**Crystals that contain magnesium compared by formation energy, birefringence and electronic permittivity**

Below are the formation energy, birefringence and electronic permittivity of 8 crystals that contain magnesium. Each value was computed with PBEsol in the unnamed code.

| crystal | structure | formation energy (eV/atom) | birefringence, extraordinary less ordinary index | electronic relative permittivity |
|---|---|---|---|---|
| Mg2HfTiO6 | R3 | −3.111 | −0.210 | 4.4 |
| MgSc2HfO6 | R3 | −3.396 | −0.070 | 4.4 |
| Mg2SeS | I-42d | −1.314 | 0.002 | 4.5 |
| Mg6Se5S | R3 | −1.252 | 0.032 | 4.7 |
| Mg2TeS | P3m1 | −1.075 | 0.028 | 5.1 |
| Mg4BeSe5 | I-4 | −1.109 | 0.003 | 5.1 |
| Mg2ZnHgS4 | I-42m | −0.963 | −0.091 | 5.7 |
| Mg3ZnTe4 | P-43m | −0.706 | 0.000 | 6.3 |

Mg3ZnTe4 has the highest formation energy in the table (−0.706 eV/atom). The lowest formation energy is found for MgSc2HfO6 (−3.396 eV/atom). Sorted by formation energy, the crystals fall roughly into the same order by electronic permittivity. A higher formation energy usually comes with a higher electronic permittivity.